MACE was used to calculate the elastic constant C12 and volume per atom of 6 crystals that contain molybdenum with MACE-MPA-0, and the results were entered in the table.

```
crystal,structure,C12 (GPa),volume per atom (Å³)
InMo4S8,F-43m,70.3,18.965
Ta2MoN3,P-62m,391.9,10.994
ZrHfMo2N4,P4/mmm,288.0,11.220
La2MoSbS2,P-4m2,83.3,24.928
Zn12WMo,R-3m,89.7,16.237
TiMo,CsCl type,105.9,15.868
```

Of the crystals listed, La2MoSbS2 had the largest volume per atom, 24.928 Å³, and Ta2MoN3 had the smallest volume per atom, 10.994 Å³. The table showed a tendency for crystals of higher elastic constant C12 to have a smaller volume per atom. Compared with InMo4S8, La2MoSbS2 had a higher elastic constant C12, 83.3 GPa against 70.3 GPa, but a larger volume per atom, 24.928 Å³ against 18.965 Å³, contrary to the tendency.